The following table holds calculated values. It gives the mean nearest-neighbour distances for 10 crystals of space group R3. The calculations used MACE-MPA-0 in MACE. Unlike the other columns, the mean atomic mass does not come from the calculations. It is read off the formula.

| crystal | mean nearest-neighbour distance (Å) | mean atomic mass (u) |
|---|---|---|
| LiNiP3O9 | 1.598 | 21.61 |
| Y2AlGaO6 | 1.990 | 37.05 |
| Y3Al4InO12 | 2.006 | 34.07 |
| Cd2GeSnO6 | 2.007 | 51.22 |
| Li2NbBiO6 | 2.016 | 41.18 |
| TaNbAg2O6 | 2.037 | 58.56 |
| MgSn2PbO6 | 2.128 | 56.49 |
| LaLuYScO6 | 2.186 | 54.37 |
| LaY2ScO6 | 2.197 | 45.77 |
| Ag2WSnS6 | 2.439 | 71.06 |

In most cases, the crystal with the larger mean nearest-neighbour distance also has the higher mean atomic mass. Compare LaY2ScO6 with TaNbAg2O6. The mean nearest-neighbour distance is larger for LaY2ScO6 (2.197 Å against 2.037 Å). The mean atomic mass is lower for LaY2ScO6 (45.77 u against 58.56 u). This runs against the tendency.

Among these crystals, the mean nearest-neighbour distance is largest for Ag2WSnS6 (2.439 Å). It is smallest for LiNiP3O9 (1.598 Å). Y3Al4InO12 and TaNbAg2O6 have nearly the same mean nearest-neighbour distance, 2.006 Å and 2.037 Å. Their mean atomic mass differs clearly, with 34.07 u against 58.56 u.